# A table of volumes per atom for crystals of space group Imm2

Below you will find 7 crystals of space group Imm2, together with their volumes per atom. These numbers were calculated using VASP and PBEsol. The mean atomic mass in the table is not a result of the calculations. It follows directly from the chemical formula.

| crystal | mean atomic mass (u) | volume per atom (Å³) |
|---|---|---|
| SiGe2SnO8 | 35.0 | 9.7 |
| MgAl2Ga2CdO8 | 32.7 | 10.5 |
| Al2GaN3 | 27.6 | 10.8 |
| FeNiRuSi6 | 42.7 | 13.3 |
| NbNiPt | 115.6 | 14.2 |
| Nb2Sn2Pb4O13 | 69.5 | 14.2 |
| CdHg2Se2S | 117.3 | 27.6 |

There is a tendency here: the larger the volume per atom, the higher the mean atomic mass. It does not hold for every pair. Not every pair follows this. The mean atomic mass of Al2GaN3 (27.6 u) is lower than that of SiGe2SnO8 (35.0 u), even though Al2GaN3 has a larger volume per atom, 10.8 Å³ against 9.7 Å³. Of the crystals in the table, CdHg2Se2S has the largest volume per atom, at 27.6 Å³, and SiGe2SnO8 has the smallest, at 9.7 Å³.